Formation energy and volume per atom for a set of crystals of space group P6_222

Listed here are the formation energy and volume per atom of 8 crystals of space group P6_222. All values were obtained from MACE-MPA-0 calculations run in MACE 0.3.16.

```
crystal,formation energy (eV/atom),volume per atom (Å³)
SnO2,-1.4366,23.0
TaSi2,-0.4863,14.5
Mg2Cu,-0.1078,18.3
WSi2,-0.2942,13.4
TiO2,-3.1727,20.2
NbGe2,-0.3674,16.3
MoC2,1.2351,9.0
Mg2Pd,-0.5191,19.3
```

- The highest formation energy in the table is found for MoC2 (1.2351 eV/atom), and the lowest formation energy for TiO2 (-3.1727 eV/atom).
- A larger volume per atom mostly goes together with a lower formation energy in this table.
- A counterexample is given by Mg2Cu and TaSi2. Although Mg2Cu has the larger volume per atom (18.3 Å³ against 14.5 Å³), a higher formation energy is obtained for it (-0.1078 eV/atom against -0.4863 eV/atom).